**Table of minimum optical phonon frequency, maximum zone-centre phonon frequency without LO shift and density of states near the Fermi level for crystals of three elements**

The table below holds the minimum optical phonon frequency, maximum zone-centre phonon frequency without LO shift and density of states near the Fermi level for 9 crystals of three elements. All values are computed with optPBE-vdW in VASP.

| crystal | structure | min. optical phonon at Γ (cm⁻¹) | max. phonon at Γ, no LO shift (cm⁻¹) | DOS within 0.2 eV of the Fermi level (states/eV per atom) |
|---|---|---|---|---|
| InCu2Au | P4/mmm | 42.5 | 171 | 0.28 |
| CdGeN2 | R-3m | 76.2 | 855 | 0.18 |
| InAg2Au | P4/mmm | 60.9 | 135 | 0.31 |
| ZrHfN2 | P6_3/mmc | 78.6 | 570 | 0.09 |
| SrAgO2 | P4/mmm | 88.4 | 529 | 0.17 |
| AlWS4 | Cmmm | −143.8 | 423 | 0.61 |
| Ga2TeSe2 | R3m | −69.0 | 218 | 0.32 |
| InAuPd2 | P4/mmm | 88.5 | 168 | 0.17 |
| La2BiTe | I4_1/amd | 44.4 | 132 | 0.57 |

In this table AlWS4 reaches the highest density of states near the Fermi level, 0.61 states/eV per atom, while ZrHfN2 has the lowest density of states near the Fermi level, 0.09 states/eV per atom. As a rule, the density of states near the Fermi level is lower where the minimum optical phonon frequency is higher, though not in every case. Compare InAuPd2 with ZrHfN2. With 88.5 cm⁻¹ against 78.6 cm⁻¹, InAuPd2 has a higher minimum optical phonon frequency, yet its density of states near the Fermi level of 0.17 states/eV per atom is higher than the 0.09 states/eV per atom of ZrHfN2. A note on the phonon frequencies: negative entries stand for imaginary frequencies, and any such entry means that the structure is unstable in this form.